The table lists elastic constant C33, longitudinal speed of sound and formation energy for 17 crystals that contain molybdenum, calculated with SevenNet-l3i5 in SevenNet 0.13.0.

| crystal | C33 (GPa) | longitudinal speed of sound (km/s) | formation energy (eV/atom) |
|---|---|---|---|
| CrMoN2 (P-3m1) | 675 | 7.500 | -0.4446 |
| MoN (WC type) | 674 | 7.471 | -0.3445 |
| HfMo2N3 (P-3m1) | 659 | 6.697 | -0.7195 |
| TiMoN2 (P-3m1) | 583 | 7.351 | -0.9710 |
| TaMoC2 (P-3m1) | 572 | 6.223 | -0.0178 |
| ZrMoN2 (P-6m2) | 526 | 7.362 | -0.9689 |
| TaMoN (P3m1) | 439 | 5.390 | -0.5099 |
| ZrMoN2 (P-6) | 435 | 6.686 | -0.8276 |
| Mo2AlC (P-6m2) | 409 | 6.672 | -0.1256 |
| Nb2AlCo7Mo3 (R3m) | 358 | 6.213 | -0.1828 |
| NiMo (P4/mmm) | 338 | 6.050 | -0.0168 |
| TiMoN (I4_1md) | 302 | 6.939 | -0.9233 |
| Ti3Al2Mo3C4 (P3m1) | 292 | 7.094 | -0.5134 |
| AgMo (WC type) | 285 | 4.652 | 0.5620 |
| CrAlMo (I4mm) | 268 | 5.979 | -0.1246 |
| NbAlMoC (P-6m2) | 244 | 6.056 | -0.3627 |
| ZrMoSe8 (P422) | 75 | 3.118 | -0.5238 |

CrMoN2 has the highest longitudinal speed of sound in the table (7.500 km/s), ZrMoSe8 the lowest (3.118 km/s). Crystals with a higher longitudinal speed of sound mostly have a higher elastic constant C33 as well. One exception: Ti3Al2Mo3C4, with longitudinal speed of sound 7.094 km/s, has an elastic constant C33 of 292 GPa, while TaMoN, with longitudinal speed of sound 5.390 km/s, has 439 GPa. So Ti3Al2Mo3C4 has the higher longitudinal speed of sound but its elastic constant C33 is lower. HfMo2N3 and Mo2AlC have nearly the same longitudinal speed of sound (6.697 km/s and 6.672 km/s) but clearly different elastic constants C33 (659 GPa and 409 GPa).

Calculations of this kind do not determine which crystals can be made. Some of those listed exist only on paper.